**Distance to the site's neighbours and change in volume per atom across gallium-doped crystals that contain nitrogen**

We calculated the distance to the site's neighbours and change in volume per atom of 16 gallium-doped crystals that contain nitrogen with SevenNet-l3i5, using SevenNet, and collected the results in the table below.

| crystal | crystal structure | defect | mean distance to neighbours (Å) | change in volume (%) |
|---|---|---|---|---|
| Y2C3N6 | C2/m | Ga-doped, cell of 33 atoms | 1.7441 | 2.6 |
| Si2N2O | Cmc2_1 | Ga-doped, cell of 30 atoms | 1.8824 | 2.4 |
| Si2GeN4 | Pm | Ga-doped, cell of 28 atoms | 1.8838 | 1.3 |
| Si3Ge3N8 | P-6 | Ga-doped, cell of 28 atoms | 1.9085 | 1.3 |
| Ge2SiN4 | P2_1/m | Ga-doped, cell of 28 atoms | 1.9114 | 1.5 |
| SiGe5N8 | Pm | Ga-doped, cell of 28 atoms | 1.9183 | 1.5 |
| Si3N4 | I-43d | Ga-doped, cell of 28 atoms | 1.9251 | 2.1 |
| Si3Sn3N8 | P-6 | Ga-doped, cell of 28 atoms | 1.9446 | 2.1 |
| V3Al3N8 | R3 | Ga-doped, cell of 28 atoms | 1.9473 | 0.8 |
| Al3InN4 | P-43m | Ga-doped, cell of 32 atoms | 1.9729 | -2.0 |
| HfGe5N8 | I-4 | Ga-doped, cell of 28 atoms | 1.9830 | 0.7 |
| Al2AsN | Cm | Ga-doped, cell of 32 atoms | 2.0004 | 0.1 |
| InN | wurtzite | Ga-doped, cell of 36 atoms | 2.0066 | -1.7 |
| Hf3Si3N8 | R3 | Ga-doped, cell of 28 atoms | 2.0244 | -0.2 |
| SiGe2Sn3N8 | Imm2 | Ga-doped, cell of 28 atoms | 2.1344 | -0.2 |
| Sc3Ta3Al2N2 | Amm2 | Ga-doped, cell of 30 atoms | 2.9986 | -0.5 |

Ga-doped Sc3Ta3Al2N2 has the largest distance to the site's neighbours in the table, at 2.9986 Å. Ga-doped Y2C3N6 has the smallest distance to the site's neighbours, at 1.7441 Å. Ordering the crystals by rising change in volume per atom puts them roughly in order of falling distance to the site's neighbours.

Ga-doped Si3N4 and Ga-doped Si2GeN4 run the other way. The change in volume per atom of Ga-doped Si3N4, at 2.1 %, is larger than the 1.3 % of Ga-doped Si2GeN4, yet the distance to the site's neighbours of Ga-doped Si3N4 is larger, at 1.9251 Å against 1.8838 Å. The mean distance to the site's neighbours is 2.2298 Å among the 4 crystals that contain aluminium and 1.9389 Å among the others.